Calculations with PBE+D3(BJ) in VASP 6.6.1 were carried out for 16 crystals that contain arsenic. The table gives the resulting density and volume per atom. The mean atomic mass is not a product of the calculations. It is fixed by the chemical formula.

| crystal | density (g/cm³) | volume per atom (Å³) | mean atomic mass (u) |
|---|---|---|---|
| Ga2As3P4N3 (P3m1) | 2.67 | 27.462 | 44 |
| B2AsN (Pmm2) | 3.61 | 12.699 | 28 |
| Al3InAs2P2 (C2) | 3.73 | 22.657 | 51 |
| Al2B2AsN3 (R3m) | 3.93 | 10.159 | 24 |
| CaZnAsI (P3m1) | 4.07 | 31.336 | 77 |
| As2P5Br3 (Cm) | 4.08 | 22.175 | 54 |
| AlB2As3 (P-3m1) | 4.67 | 16.208 | 46 |
| AlGa2BAs4 (Pm) | 4.88 | 20.293 | 60 |
| GaInAsP (P3m1) | 4.98 | 24.230 | 73 |
| InAs3Se3S3 (R3m) | 5.16 | 21.638 | 67 |
| As3P (R-3m) | 5.35 | 19.861 | 64 |
| Sc2As2Te3 (R-3m) | 5.85 | 25.256 | 89 |
| BiSbAs2I2 (P-6m2) | 6.05 | 33.595 | 122 |
| NbSbAs2F2 (P-6m2) | 6.33 | 17.607 | 67 |
| BiSb2AsTe5Se (Cm) | 6.85 | 30.171 | 124 |
| Lu2Bi2AsCl (P3m1) | 8.87 | 27.401 | 146 |

The largest volume per atom in the table belongs to BiSbAs2I2, at 33.595 Å³. The smallest belongs to Al2B2AsN3, at 10.159 Å³. A larger volume per atom generally goes together with a higher mean atomic mass in this table. The tendency does not hold for Ga2As3P4N3 and NbSbAs2F2. Although the volume per atom of Ga2As3P4N3 is larger (27.462 Å³, compared with 17.607 Å³), its mean atomic mass of 44 u is lower than the 67 u of NbSbAs2F2. Averaged over the 4 crystals that contain boron, the volume per atom is 14.840 Å³. For the others the average is 25.282 Å³. Whether each of these crystals can be made is not settled by such calculations, and several exist only on paper.